# Crystals with the fluorite structure: mean nearest-neighbour distance and density

Below are the mean nearest-neighbour distance and density of 11 crystals with the fluorite structure. All values were calculated with MACE-MPA-0 in MACE.

```
crystal  mean nearest-neighbour distance (Å)  density (g/cm³)
AcH2                                    2.55            7.482
TiAl2                                   2.65            2.935
HfH2                                    2.04           11.406
RhO2                                    2.11            7.766
AuO2                                    2.18           11.852
IrMo2                                   2.59           11.905
PbF2                                    2.60            7.500
WSi2                                    2.51            8.158
PaO2                                    2.37           10.627
NbSi2                                   2.63            4.408
SiGe2                                   2.67            4.909
```

The mean nearest-neighbour distance and the density tend to move in opposite directions: a larger mean nearest-neighbour distance usually goes with a lower density. An exception is IrMo2, whose mean nearest-neighbour distance of 2.59 Å is larger than that of RhO2 (2.11 Å), while its density, 11.905 g/cm³, is higher than that of RhO2, 7.766 g/cm³. SiGe2 has the largest mean nearest-neighbour distance in the table, 2.67 Å, and HfH2 has the smallest, 2.04 Å. IrMo2 and PbF2 have nearly the same mean nearest-neighbour distance (2.59 Å and 2.60 Å) but clearly different densities (11.905 g/cm³ and 7.500 g/cm³).